Below are calculated density, minimum optical phonon frequency and maximum zone-centre phonon frequency without LO shift for 7 crystals that contain silicon. Method: PET-OMat-S, program: UPET 0.3.1.

```
crystal,structure,density (g/cm³),min. optical phonon at Γ (cm⁻¹),"max. phonon at Γ, no LO shift (cm⁻¹)"
CoNi2PtSi2Ge2,Pm,8.73,104.62,379
Pt2IrMo3Si3,P3m1,10.31,33.26,344
Si2Ge5C3,R3m,4.90,53.79,728
Hf3WSi8,Amm2,8.24,71.31,428
Si11Ge,R3,2.56,105.18,500
ZrV2MoSi4,Pmm2,5.55,69.90,419
Zr2Ti2Pt3Si5,C2,8.50,35.57,416
```

There is a rough inverse trend. A higher density usually comes with a lower maximum zone-centre phonon frequency without LO shift. Si2Ge5C3 and Si11Ge go against this. Si2Ge5C3 has the higher density of the two (4.90 g/cm³ against 2.56 g/cm³), yet its maximum zone-centre phonon frequency without LO shift is higher: 728 cm⁻¹ against 500 cm⁻¹. Mean density: 9.18 g/cm³ for the 3 crystals that contain platinum, 5.31 g/cm³ for all others.